Calculated longitudinal speed of sound and Young's modulus of crystals of space group Immm

For 13 crystals of space group Immm, the longitudinal speed of sound and Young's modulus given here were obtained from PBEsol calculations carried out with VASP 6.6.1.

```
crystal	longitudinal speed of sound (km/s)	Young's modulus (GPa)
TiTa2C3	7.33	551.4
HfTi2C3	7.92	443.3
HfTaB4	7.16	562.4
Sr2PdO3	5.61	158.4
YIn2N3	6.29	243.0
Na2LiF3	6.02	84.3
HfSi3O8	8.78	374.3
KAg2Cl3	3.17	17.6
Sc2InN3	7.95	315.3
LuTa2AlO8	6.23	240.6
Cu2Ru	5.38	176.7
Sr2PbO3	4.38	106.5
Ti2VC3	10.29	504.5
```

Among the entries, Ti2VC3 has the highest longitudinal speed of sound at 10.29 km/s, while KAg2Cl3 has the lowest, at 3.17 km/s. In general, a higher Young's modulus goes along with a higher longitudinal speed of sound in this set.

HfTaB4 and HfSi3O8 go against this: HfTaB4 has the higher Young's modulus of the two (562.4 GPa against 374.3 GPa), yet its longitudinal speed of sound is lower (7.16 km/s against 8.78 km/s). The 3 crystals that contain carbon have a mean longitudinal speed of sound of 8.51 km/s, while the remaining ones average 6.10 km/s.